# Calculated work function and surface energy of films with (11-20) faces

We calculated the work function and surface energy of 13 films with (11-20) faces with PBEsol, using PySCF, and collected the results in the table.

| crystal | crystal structure | film | work function (eV) | surface energy (J/m²) |
|---|---|---|---|---|
| Bi(11-20) | R-3m | 9.1 Å | 4.10 | 0.5 |
| Sn5Te4Se(11-20) | R-3m | 6.6 Å | 4.35 | 0.5 |
| Pb2TeSe(11-20) | R-3m | 6.7 Å | 4.23 | 0.5 |
| SiGe2Pb(11-20) | R3m | 8.3 Å | 4.67 | 0.7 |
| AlAu2Sn(11-20) | P-6m2 | 4.1 Å | 4.52 | 0.7 |
| PdBi(11-20) | NiAs type | 8.5 Å | 4.38 | 0.8 |
| SiGePbC(11-20) | P3m1 | 5.7 Å | 4.71 | 0.9 |
| AlAg(11-20) | R-3m | 7.3 Å | 4.42 | 1.0 |
| AlB2Sb2As(11-20) | P3m1 | 5.7 Å | 4.98 | 1.0 |
| Pt2Te2SeS(11-20) | P3m1 | 7.8 Å | 5.05 | 1.1 |
| SnGeSiC(11-20) | R3m | 5.6 Å | 4.69 | 1.2 |
| TaAs(11-20) | WC type | 8.4 Å | 4.44 | 2.2 |
| NbWMo(11-20) | P3m1 | 6.7 Å | 4.94 | 3.3 |

Pt2Te2SeS(11-20) has the largest work function, 5.05 eV, and Bi(11-20) the smallest, 4.10 eV. Compare the surface energy and work function columns: a higher surface energy tends to go with a larger work function. SiGePbC(11-20) and TaAs(11-20) break the rule: TaAs(11-20) has a higher surface energy (2.2 J/m² against 0.9 J/m²) and still a smaller work function (4.44 eV against 4.71 eV). Take one more pair, AlAg(11-20) and SiGe2Pb(11-20). The surface energy is 1.0 J/m² for AlAg(11-20) and 0.7 J/m² for SiGe2Pb(11-20), so AlAg(11-20) has the higher surface energy. Still, the work function of AlAg(11-20) (4.42 eV) is smaller than that of SiGe2Pb(11-20) (4.67 eV).